For 10 crystals of the Cu3Au type, the table gives the elastic constant C12 and Debye temperature as calculated with SevenNet-0 in SevenNet.

| crystal | C12 (GPa) | elastic Debye temperature (K) |
|---|---|---|
| Fe3Sn | 128 | 373 |
| MnPt3 | 201 | 213 |
| ThPt3 | 150 | 183 |
| FeNi3 | 152 | 376 |
| NiPt3 | 218 | 260 |
| MnNi3 | 151 | 394 |
| Al3Ni | 89 | 312 |
| YAl3 | 64 | 363 |
| MnZn3 | 64 | 221 |
| MnPd3 | 80 | 256 |

Along MnNi3 151 GPa, MnPd3 80 GPa, MnPt3 201 GPa, one element descends its group, while the elastic constant C12 follows no consistent direction. No consistent trend links the Debye temperature to the elastic constant C12 among the crystals listed.

NiPt3 and MnPd3 have nearly the same Debye temperature (260 K and 256 K), but their elastic constant C12 differs clearly (218 GPa against 80 GPa). The 3 crystals that contain platinum have a mean elastic constant C12 of 190 GPa, and the others one of 104 GPa.